## Table of electronic permittivity and minimum direct gap for crystals that contain scandium

We calculated the electronic permittivity and minimum direct gap of 6 crystals that contain scandium. The method was LDA, and the program was VASP. The results are in the table. A prior relaxation with PBEsol supplied the crystal structures.

```
crystal,electronic relative permittivity,minimum direct gap (eV)
ScInN2 (P-4m2),6.8,1.978
MgSc2HfO6 (R3),4.4,4.532
ScGaIn2O6 (R3),4.7,2.575
ScGaInN3 (P3m1),9.4,1.803
LaYSc2O6 (I-42m),5.1,3.216
ScGaN2 (P-4m2),6.6,2.795
```

Electronic permittivity and minimum direct gap tended to move in opposite directions. A higher electronic permittivity usually came with a smaller minimum direct gap. An exception appeared with LaYSc2O6. Its electronic permittivity of 5.1 exceeded the 4.7 of ScGaIn2O6. Its minimum direct gap of 3.216 eV was nonetheless larger than that of ScGaIn2O6, which was 2.575 eV. The minimum direct gap was largest for MgSc2HfO6 (4.532 eV) and smallest for ScGaInN3 (1.803 eV). The mean minimum direct gap was 2.119 eV for the 3 crystals that contain indium. It was 3.514 eV for all other crystals.